# Calculated density of states near the Fermi level, volume per atom, Fermi velocity and density for crystals that contain copper

The table below lists the density of states near the Fermi level, volume per atom, Fermi velocity and density of 14 crystals that contain copper, all calculated with PBEsol in Quantum ESPRESSO 7.5.

```
crystal    structure  DOS within 0.2 eV of the Fermi level (states/eV per atom)  volume per atom (Å³)  mean Fermi velocity (×10⁵ m/s)  density (g/cm³)
NiCuRu          Imm2                                                      1.497                  11.8                           2.077             10.5
CuF        rock salt                                                      1.073                  11.2                           1.583              6.1
CdCuSeS         Pmm2                                                      0.677                  22.0                           3.314              5.4
CuW           P4/nmm                                                      0.532                  13.8                           3.975             14.9
NiCu3         I4/mmm                                                      0.452                  11.0                           5.599              9.4
CuPt            R-3m                                                      0.425                  13.4                           7.465             16.1
NiCuSn2        P-3m1                                                      0.392                  17.4                           8.620              8.6
InCu          P4/nmm                                                      0.381                  17.4                          11.067              8.5
CuHg3     Cu3Au type                                                      0.352                  19.1                          10.885             14.5
HfZnCu2      Heusler                                                      0.324                  14.1                           6.159             11.0
CuAgAu2      Heusler                                                      0.279                  15.6                          12.445             15.0
CuAu2         I4/mmm                                                      0.271                  15.1                          10.483             16.8
InCuAgIr        Pmmm                                                      0.269                  15.3                           6.821             13.0
Cu2PF          P-4m2                                                      0.254                  13.3                           6.665              5.5
```

Among these crystals, NiCuRu has the highest density of states near the Fermi level, 1.497 states/eV per atom, and Cu2PF the lowest density of states near the Fermi level, 0.254 states/eV per atom. In most cases, a higher Fermi velocity goes together with a lower density of states near the Fermi level. This does not hold for InCu compared with Cu2PF. With a higher Fermi velocity, 11.067 ×10⁵ m/s versus 6.665 ×10⁵ m/s, InCu nonetheless has a higher density of states near the Fermi level, 0.381 states/eV per atom versus 0.254 states/eV per atom. Likewise, CuHg3 shows the higher Fermi velocity when compared with InCuAgIr (10.885 ×10⁵ m/s and 6.821 ×10⁵ m/s, respectively), but its density of states near the Fermi level is higher (0.352 states/eV per atom against 0.269 states/eV per atom). On average, crystals that contain nickel (3 of them) show a density of states near the Fermi level of 0.780 states/eV per atom, and the others one of 0.440 states/eV per atom.